Below are 8 crystals of space group I-42d. For each one, SevenNet calculations at the SevenNet-l3i5 level give the density and mean nearest-neighbour distance shown.

```
crystal   density (g/cm³)  mean nearest-neighbour distance (Å)
BaGeH2O4             4.33                                1.489
ZnBeSe2              4.72                                2.315
MgGeP2               2.92                                2.405
ZnSiAs2              4.53                                2.416
GaInP2               4.35                                2.442
ZnGeAs2              5.07                                2.482
ZnSnAs2              5.25                                2.541
MgHfAs2              5.22                                2.611
```

Sort the table by density, and the mean nearest-neighbour distance mostly increases along with it. The tendency breaks for ZnBeSe2 and GaInP2. With 4.72 g/cm³ against 4.35 g/cm³, the density of ZnBeSe2 is higher, yet its mean nearest-neighbour distance (2.315 Å) is smaller than that of GaInP2 (2.442 Å). MgHfAs2 has the largest mean nearest-neighbour distance in the table, 2.611 Å, and BaGeH2O4 has the smallest, 1.489 Å.